**Calculated mean nearest-neighbour distance, surface energy and work function of films with (100) faces that contain arsenic**

The table below gives calculated mean nearest-neighbour distance, surface energy and work function for 8 films with (100) faces that contain arsenic, obtained with r2SCAN as implemented in the unnamed code.

```
crystal          crystal structure    film  mean nearest-neighbour distance (Å)  surface energy (J/m²)  work function (eV)
In2CuAsSe2(100)              I-4m2   6.3 Å                                2.500                   0.56                 4.6
GaNiPdAs(100)               Pmn2_1   5.2 Å                                2.361                   1.25                 4.6
ZrPd7As2(100)               I4/mmm   4.0 Å                                2.522                   1.36                 4.6
GaNi2As(100)                Pmn2_1  10.4 Å                                2.314                   1.39                 4.8
SrRu2As2(100)               I4/mmm   6.2 Å                                2.570                   1.50                 4.0
NbSiAs(100)                 P4/nmm  10.4 Å                                2.578                   1.97                 4.5
FeAs2(100)                    Pnnm   7.9 Å                                2.292                   2.27                 4.9
Ta2AsP(100)                   Imm2  10.1 Å                                2.495                   2.53                 4.8
```

Crystals with a larger mean nearest-neighbour distance generally have a smaller work function, although the pattern is not without exceptions. NbSiAs(100) and SrRu2As2(100) go against this tendency. The mean nearest-neighbour distance of NbSiAs(100) is larger (2.578 Å compared with 2.570 Å), but its work function, at 4.5 eV, is larger than the 4.0 eV of SrRu2As2(100). The largest work function in the table belongs to FeAs2(100) (4.9 eV), and the smallest to SrRu2As2(100) (4.0 eV).